The following table gives the work function and surface energy of 7 films that contain germanium. Every value in it was calculated with PBE in VASP.

\begin{tabular}{lrrrr}
\hline
crystal & crystal structure & film & work function (eV) & surface energy (J/m²) \\
\hline
SiGeC(010) & C2/m & 5.1 Å & 4.49 & 1.1 \\
Au2Ge2Te5(11-20) & P-3m1 & 6.3 Å & 4.62 & 0.3 \\
Ni3Si2Ge(001) & Pmmn & 9.5 Å & 4.07 & 1.3 \\
Si5GeC2(010) & Cm & 7.1 Å & 4.35 & 0.9 \\
LaCu2Ge2(100) & I4/mmm & 8.5 Å & 3.91 & 1.3 \\
TiSiGe(100) & Fdd2 & 3.7 Å & 3.97 & 1.6 \\
PtGe(010) & Pnma & 3.7 Å & 4.88 & 0.6 \\
\hline
\end{tabular}

The surface energy ranges from 0.3 J/m² for Au2Ge2Te5(11-20) up to 1.6 J/m² for TiSiGe(100). Where the surface energy is higher, the work function is mostly smaller. Not every pair fits. For SiGeC(010) and Si5GeC2(010) the surface energy is 1.1 J/m² and 0.9 J/m², the work function 4.49 eV and 4.35 eV, so SiGeC(010) has the larger work function in spite of its higher surface energy. If I average the surface energy over the 4 crystals that contain silicon, I get 1.2 J/m². For the rest the mean is 0.7 J/m².